Calculated minimum optical phonon frequency, volume per atom and elastic constant C11 of crystals of four elements

Ran 9 crystals of four elements in UPET with PET-OMat-S. The table lists the resulting minimum optical phonon frequency, volume per atom and elastic constant C11.

| crystal | min. optical phonon at Γ (cm⁻¹) | volume per atom (Å³) | C11 (GPa) |
|---|---|---|---|
| NbMo2CN2 (P-6m2) | 161 | 10.5 | 604 |
| Ni2Ru2SiGe (P4mm) | 114 | 12.9 | 194 |
| TiCoNiSi6 (P3m1) | 113 | 14.2 | 212 |
| ErYGaCd (F-43m) | 106 | 24.2 | 80 |
| LuScAl2O6 (P-3m1) | 103 | 11.0 | 290 |
| HfV2WN2 (P4mm) | 99 | 11.9 | 389 |
| AlInSbN (R3m) | 68 | 22.2 | 90 |
| Mn2Fe2Ni5Pt (P4mm) | 56 | 12.1 | 262 |
| AlGa6As4N3 (R3m) | 36 | 18.2 | 121 |

Volume per atom and elastic constant C11 tend to move in opposite directions here. There are exceptions. TiCoNiSi6 is an exception with respect to Ni2Ru2SiGe. Its volume per atom is larger (14.2 Å³ against 12.9 Å³), but its elastic constant C11 is higher (212 GPa against 194 GPa). The volume per atom of ErYGaCd is the largest here, 24.2 Å³. That of NbMo2CN2 is the smallest, 10.5 Å³.